For 11 films that contain oxygen the calculated work function and density of states near the Fermi level are given below. The calculations used PBE and were run in Quantum ESPRESSO 7.5. All structures had first been relaxed using PBEsol.

| crystal | crystal structure | film | work function (eV) | DOS within 0.2 eV of the Fermi level (states/eV per atom) |
|---|---|---|---|---|
| Sr2VO4(001) | I4/mmm | 18.8 Å | 1.799 | 0.34 |
| NiO(001) | rock salt | 6.1 Å | 4.146 | 0.81 |
| CsSeO4(001) | I4_1/amd | 14.6 Å | 7.320 | 1.35 |
| Li2CuO2(010) | Immm | 3.7 Å | 2.651 | 0.70 |
| RuWO4(010) | – | 14 Å, O at the surface | 5.197 | 0.41 |
| MgNiO2(001) | – | 8 Å, Ni at the surface | 4.465 | 0.29 |
| La2BiO2(101) | I4/mmm | 11.6 Å | 1.715 | 0.13 |
| Ba2CuO3(100) | Immm | 7.6 Å | 2.065 | 0.23 |
| IrO2(001) | rutile | 4.7 Å | 4.745 | 1.06 |
| RuO2(100) | rutile | 11.2 Å | 5.625 | 0.58 |
| Ru2W2SeO7(010) | – | 14 Å, Se at the surface | 4.674 | 0.44 |

Broadly, a higher density of states near the Fermi level comes with a larger work function in this table, although the pattern is not strict. For NiO(001) and RuWO4(010) the order is different: NiO(001) has the higher density of states near the Fermi level (0.81 states/eV per atom versus 0.41 states/eV per atom), while its work function (4.146 eV) is smaller than that of RuWO4(010) (5.197 eV). Li2CuO2(010) likewise does not follow the pattern when set beside MgNiO2(001). With 0.70 states/eV per atom against 0.29 states/eV per atom, its density of states near the Fermi level is higher, while its work function is smaller: 2.651 eV for Li2CuO2(010) and 4.465 eV for MgNiO2(001). Of all entries, CsSeO4(001) shows the highest density of states near the Fermi level (1.35 states/eV per atom) and La2BiO2(101) the lowest (0.13 states/eV per atom).